### Maximum zone-centre phonon frequency without LO shift and volume per atom for a set of crystals of space group Pa-3

The table below lists the maximum zone-centre phonon frequency without LO shift and volume per atom of 13 crystals of space group Pa-3, as calculated with PBEsol in the unnamed code.

```
crystal	max. phonon at Γ, no LO shift (cm⁻¹)	volume per atom (Å³)
IrS2	414	15.206
GaAs	248	20.776
PdTe2	166	23.700
PtAs2	280	17.824
InAs	214	25.555
RuSe2	283	17.263
HgO2	790	13.771
RuS2	439	14.483
PdS2	432	16.681
PtBi2	145	25.314
PtSb2	193	22.487
PdSe2	196	19.390
MgO2	904	9.453
```

The volume per atom is largest for InAs, which reaches 25.555 Å³, and smallest for MgO2, which has 9.453 Å³. A general tendency may be observed here: the higher the maximum zone-centre phonon frequency without LO shift, the smaller, as a rule, the volume per atom. Consider, as a counterexample, InAs and PdTe2. The maximum zone-centre phonon frequency without LO shift is 214 cm⁻¹ for InAs and 166 cm⁻¹ for PdTe2, whereas the volume per atom is 25.555 Å³ and 23.700 Å³, so the volume per atom of InAs is larger despite its higher maximum zone-centre phonon frequency without LO shift. The 3 crystals that contain platinum have a mean volume per atom of 21.875 Å³, the others one of 17.628 Å³.